## Work function and density of states near the Fermi level for a set of films with (100) faces

Calculations with PBEsol, carried out in GPAW, give the work function and density of states near the Fermi level of the 8 films with (100) faces listed below.

```
crystal         crystal structure                     film  work function (eV)  DOS within 0.2 eV of the Fermi level (states/eV per atom)
IrO2(100)                  rutile                    9.0 Å                6.26                                                      0.712
Co2NiSi6(100)              I4/mmm                    5.6 Å                4.95                                                      0.473
Ta5Ga9Pd6(100)                  –  10 Å, Pd at the surface                4.73                                                      0.729
Au3Bi(100)                   Pmmn                    9.1 Å                4.53                                                      0.330
FeNi(100)                    Pmmn                    6.3 Å                4.32                                                      1.091
ZrGa3(100)                 I4/mmm                    7.7 Å                4.24                                                      0.667
WMo5(100)                    P2/m                   10.9 Å                4.08                                                      0.625
LiZr(100)                  P4/nmm                    4.5 Å                3.33                                                      1.084
```

Comparing density of states near the Fermi level with work function across the table reveals no clear pattern. Among these crystals, the highest density of states near the Fermi level belongs to FeNi(100) (1.091 states/eV per atom) and the lowest density of states near the Fermi level to Au3Bi(100) (0.330 states/eV per atom).